### Computed density and formation energy for crystals that contain germanium

I calculated the density and formation energy of 11 crystals that contain germanium with PBEsol, running VASP, and set out the values in the table below.

```
crystal,density (g/cm³),formation energy (eV/atom)
Ta4Ge3C (Pm),12.43,0.14
Si5Ge6Pb (Pmm2),4.80,0.09
Si5Ge7 (P3m1),4.13,0.03
Cs3Rb3Au2Ge8 (Pmm2),5.00,-0.27
Hf5W3Si6Ge2 (Pmm2),11.07,-0.29
VPtSiGe (Pm),9.70,-0.44
TiPdGe (P4/nmm),8.10,-0.48
Pt2SiGe (Pmma),13.56,-0.53
GdCo2Ge2 (I4/mmm),9.05,-0.68
Sc2ZnGeN4 (P-6m2),4.85,-0.74
Y4Mg2GeSb3 (Amm2),5.63,-0.84
```

The density gives little indication of the formation energy here. The two do not appear to be related in any clear way. With a density of 4.80 g/cm³, Si5Ge6Pb is very close to Sc2ZnGeN4 at 4.85 g/cm³. The formation energy, on the other hand, is 0.09 eV/atom for Si5Ge6Pb and -0.74 eV/atom for Sc2ZnGeN4.